**Data on minimum optical phonon frequency, density of states near the Fermi level and maximum zone-centre phonon frequency without LO shift for crystals that contain boron**

Using VASP at the PBEsol level, we calculated the minimum optical phonon frequency, density of states near the Fermi level and maximum zone-centre phonon frequency without LO shift of 8 crystals that contain boron. The table summarizes the results.

| crystal | structure | min. optical phonon at Γ (cm⁻¹) | DOS within 0.2 eV of the Fermi level (states/eV per atom) | max. phonon at Γ, no LO shift (cm⁻¹) |
|---|---|---|---|---|
| AlBSbN | Pmc2_1 | 10 | 0.12 | 993.0 |
| AlBBiAs | P3m1 | 51 | 0.37 | 705.7 |
| LaAg3B2 | P6/mmm | 87 | 0.47 | 444.8 |
| LiB | NiAs type | 111 | 0.16 | 1407.3 |
| LaNi3B2 | P6/mmm | 124 | 0.72 | 522.7 |
| RuB2 | Pmmn | 138 | 0.21 | 839.2 |
| AlBPN | R3m | 194 | 0.27 | 857.8 |
| VReB4 | P-6m2 | 212 | 0.28 | 780.2 |

- With 0.72 states/eV per atom, LaNi3B2 shows the highest density of states near the Fermi level. AlBSbN shows the lowest, with 0.12 states/eV per atom.
- A higher density of states near the Fermi level mostly goes with a lower maximum zone-centre phonon frequency without LO shift.
- Compared with AlBSbN, LiB has a higher density of states near the Fermi level, 0.16 states/eV per atom against 0.12 states/eV per atom, and nevertheless a higher maximum zone-centre phonon frequency without LO shift, 1407.3 cm⁻¹ against 993.0 cm⁻¹.